## Calculated densities for crystals of space group Cm

For 20 crystals of space group Cm I calculated the densities with Stillinger-Weber, using LAMMPS. The results are in the table. I took the mean atomic mass directly from the formula, as it did not come out of the calculations.

```
crystal       density (g/cm³)  mean atomic mass (u)
Hg10TeSe8S               8.20                   140
Hg5Se2S3                 7.94                   126
Cd2Hg3Te4Se              7.22                   142
ZnHg3S4                  6.96                    99
Cd3Hg3SeS5               6.41                    98
Zn2Cd2HgSe4S             5.99                    90
ZnCd2Hg2S5               5.93                    85
Cd6Te5Se                 5.86                   116
Zn3Cd5Te8                5.81                   111
ZnCd6Te6S                5.75                   110
Cd10Se9S                 5.66                    93
Zn2Cd3TeSe4              5.66                    91
ZnCdSe2                  5.55                    84
Cd3HgS4                  5.55                    83
Cd5Se2S3                 5.22                    82
ZnCd2TeS2                5.17                    80
Zn2Cd3HgS6               5.16                    72
Zn4TeSe2S                5.10                    72
Cd6TeS5                  5.08                    80
Zn5Se2S3                 4.55                    58
```

Of all the crystals in the table, Hg10TeSe8S came out with the highest density, 8.20 g/cm³, while Zn5Se2S3 came out with the lowest density, 4.55 g/cm³. Crystals with a higher density mostly had a higher mean atomic mass as well. Zn2Cd2HgSe4S and ZnCd6Te6S did not fit this. The density of Zn2Cd2HgSe4S was higher (5.99 g/cm³ against 5.75 g/cm³), but its mean atomic mass was lower, 90 u against 110 u. Even with heavier atoms, ZnCd6Te6S ended up less dense than Zn2Cd2HgSe4S, because its volume per atom of 31.7 Å³ was larger than the 25.1 Å³ of Zn2Cd2HgSe4S. Density follows directly from mean atomic mass divided by volume per atom. Another exception was ZnHg3S4. Its density of 6.96 g/cm³ was higher than the 5.86 g/cm³ of Cd6Te5Se, but its mean atomic mass, 99 u, was lower than the 116 u of Cd6Te5Se. ZnHg3S4 had the lighter atoms, yet Cd6Te5Se was less dense. The reason was the larger volume per atom of Cd6Te5Se, 32.9 Å³ compared with 23.7 Å³, since density is the mean atomic mass divided by the volume per atom. For the 9 crystals that contain mercury, the density averaged 6.60 g/cm³, compared with 5.40 g/cm³ for the remaining ones. With only one element replaced by the next one down its group, the density went up each time (Zn5Se2S3 4.55 g/cm³, Cd5Se2S3 5.22 g/cm³, Hg5Se2S3 7.94 g/cm³).